Elk 10.4.9 calculations at the WC level were carried out for 10 crystals of three elements, and the resulting band gaps are tabulated below. All crystal structures had first been relaxed with LDA before the values were calculated. The column of mean atomic masses is taken from the formulas and does not stem from the calculations.

```
crystal,structure,band gap (eV),mean atomic mass (u)
Hg2SeS,R-3m,0.00,128.1
ZnHgSe2,P-4m2,0.00,106.0
SrPd2As2,I4/mmm,0.00,90.1
SnPbO3,Amm2,1.51,74.8
Al3Sb2As,Imm2,0.93,66.6
BaSnO3,cubic perovskite,1.21,60.8
MgHfO3,P4mm,2.03,50.2
BaTiO3,P4mm,1.87,46.6
ScAlN2,P-6m2,1.66,25.0
MgTiO3,P4mm,2.89,24.0
```

Averaged over the 5 crystals that contain oxygen, the band gap is 1.90 eV. For the other crystals the average is 0.52 eV. The mean atomic mass is mostly lower where the band gap is larger. Against this trend, the mean atomic mass of MgHfO3 (50.2 u) is higher than that of ScAlN2 (25.0 u), even though the band gap of MgHfO3 (2.03 eV) is larger than that of ScAlN2 (1.66 eV).